All values in the table were calculated with r2SCAN in GPAW 26.7.0 and give the lattice parameter c and lattice parameter b of 6 crystals of space group Fmmm that contain selenium.

| crystal | c (Å) | b (Å) |
|---|---|---|
| Cs2Pd2PtSe4 | 14.3800 | 11.3583 |
| GaInTeSe | 11.8718 | 11.7271 |
| In2TeSe | 11.8479 | 11.8309 |
| Cs2PdPt2Se4 | 14.2663 | 11.1746 |
| Cs2Pd3Se4 | 14.5170 | 11.1699 |
| Cs2Pt3Se4 | 14.0975 | 11.4139 |

Crystals with a larger lattice parameter c tend to have a smaller lattice parameter b. Compared with Cs2PdPt2Se4, Cs2Pd2PtSe4 has the larger lattice parameter c (14.3800 Å against 14.2663 Å), yet its lattice parameter b is larger, at 11.3583 Å against 11.1746 Å. The lattice parameter b ranges from 11.1699 Å for Cs2Pd3Se4 to 11.8309 Å for In2TeSe. The mean lattice parameter b is 11.2343 Å for the 3 crystals that contain palladium and 11.6573 Å for the others.